The formation energy, maximum zone-centre phonon frequency without LO shift and volume per atom given here for 14 crystals that contain selenium were obtained by calculation, using MACE-MPA-0 as implemented in MACE 0.3.16.

<table>
<tr><th>crystal</th><th>formation energy (eV/atom)</th><th>max. phonon at Γ, no LO shift (cm⁻¹)</th><th>volume per atom (Å³)</th></tr>
<tr><td>Zn6TeSe2S3 (P3m1)</td><td>-0.69</td><td>307.3</td><td>22.825</td></tr>
<tr><td>Ge2SnTe2Se (Imm2)</td><td>-0.20</td><td>171.8</td><td>28.468</td></tr>
<tr><td>Zn2PbSe3 (Immm)</td><td>-0.40</td><td>148.9</td><td>22.909</td></tr>
<tr><td>Ba2AlOsSe6 (Fm-3m)</td><td>-0.82</td><td>202.7</td><td>25.947</td></tr>
<tr><td>Pb6Te2Se3S (P3m1)</td><td>-0.51</td><td>212.2</td><td>31.380</td></tr>
<tr><td>CuGeSe3 (R3c)</td><td>-0.05</td><td>163.2</td><td>21.240</td></tr>
<tr><td>KFeSeS (Cc)</td><td>-0.71</td><td>373.3</td><td>25.237</td></tr>
<tr><td>Mg2CdSe2S (Imm2)</td><td>-1.08</td><td>314.4</td><td>26.810</td></tr>
<tr><td>Pb6Se5S (C2/m)</td><td>-0.57</td><td>165.2</td><td>29.733</td></tr>
<tr><td>MgZnSe2 (R-3m)</td><td>-0.82</td><td>247.5</td><td>20.047</td></tr>
<tr><td>Sr2TaAlSe6 (C2/m)</td><td>-1.15</td><td>239.7</td><td>25.509</td></tr>
<tr><td>Na2Sb2SeO3 (Imm2)</td><td>-1.21</td><td>483.9</td><td>20.224</td></tr>
<tr><td>Cd3SnSe2S2 (P3m1)</td><td>-0.53</td><td>252.0</td><td>29.770</td></tr>
<tr><td>CdSnSeS (P4/mmm)</td><td>-0.42</td><td>142.7</td><td>24.379</td></tr>
</table>

CuGeSe3 has the highest formation energy in this set, -0.05 eV/atom, while Na2Sb2SeO3 has the lowest, -1.21 eV/atom. The formation energy and the maximum zone-centre phonon frequency without LO shift tend to run in opposite directions here: a higher formation energy usually comes with a lower maximum zone-centre phonon frequency without LO shift. KFeSeS and Sr2TaAlSe6 go against this tendency. The formation energy of KFeSeS (-0.71 eV/atom) is higher than that of Sr2TaAlSe6 (-1.15 eV/atom), yet its maximum zone-centre phonon frequency without LO shift (373.3 cm⁻¹) is higher than the maximum zone-centre phonon frequency without LO shift of Sr2TaAlSe6 (239.7 cm⁻¹).